The table lists 8 crystals that contain silver with their minimum optical phonon frequency, elastic constant C12 and density. I calculated all values with MACE-MPA-0 in MACE 0.3.16.

| crystal | structure | min. optical phonon at Γ (cm⁻¹) | C12 (GPa) | density (g/cm³) |
|---|---|---|---|---|
| Ag3P | ReO3 type | −68 | 6 | 5.285 |
| KAg2PS4 | I-42m | 21 | 37 | 3.670 |
| Al7GaAg4 | R3m | 28 | 58 | 4.971 |
| La2AgAu4Pb | R-3m | 27 | 60 | 11.883 |
| Ni3Ag3Sn2 | P4mm | 55 | 72 | 9.471 |
| MnAgPtPb | F-43m | 69 | 93 | 12.636 |
| Ni2AgSn | F-43m | 106 | 131 | 9.484 |
| CuAgPtIr | P3m1 | 52 | 157 | 15.413 |

CuAgPtIr has the highest elastic constant C12 here (157 GPa), while Ag3P has the lowest (6 GPa). I see a tendency for a higher minimum optical phonon frequency to go with a higher elastic constant C12. It is not without exceptions. MnAgPtPb and CuAgPtIr do not fit the tendency. With 69 cm⁻¹ against 52 cm⁻¹, MnAgPtPb has the higher minimum optical phonon frequency, while its elastic constant C12 of 93 GPa is lower than the 157 GPa of CuAgPtIr.

I list imaginary phonon frequencies as negative values. Any negative entry therefore means the structure is not stable as given.